**Results for crystals that contain silicon: volume per atom, minimum optical phonon frequency and maximum zone-centre phonon frequency without LO shift**

The table below lists the volume per atom, minimum optical phonon frequency and maximum zone-centre phonon frequency without LO shift of 7 crystals that contain silicon. All values were calculated with WC in SIESTA 5.4.2.

```
crystal,structure,volume per atom (Å³),min. optical phonon at Γ (cm⁻¹),"max. phonon at Γ, no LO shift (cm⁻¹)"
ZnAu2SiS4,I-4,20.1,-34.7,482
Si2GeSn,P3m1,24.4,58.9,436
ZnSiO3,R32,9.0,62.6,803
BaSi2,CdI2 type,24.9,143.6,406
Sr2SiO4,I4/mmm,12.0,151.0,622
Si3N4,P6_3/m,10.5,173.6,1040
MgSiO3,R32,8.8,204.1,818
```

Of all the entries, BaSi2 shows the largest volume per atom (24.9 Å³), while MgSiO3 shows the smallest volume per atom (8.8 Å³). As a rule, though with some deviations, the crystals whose maximum zone-centre phonon frequency without LO shift is higher are those whose volume per atom is smaller. One deviation concerns Si3N4 and ZnSiO3. The maximum zone-centre phonon frequency without LO shift is higher for Si3N4, at 1040 cm⁻¹ against 803 cm⁻¹, but the volume per atom of Si3N4, 10.5 Å³, is larger than that of ZnSiO3, 9.0 Å³. Among the crystals in the table, 3 contain oxygen. Their mean volume per atom is 9.9 Å³, compared with 20.0 Å³ for the remainder.

By convention, imaginary phonon frequencies are listed in the table as negative numbers. Their presence means that the crystal is unstable in the form considered.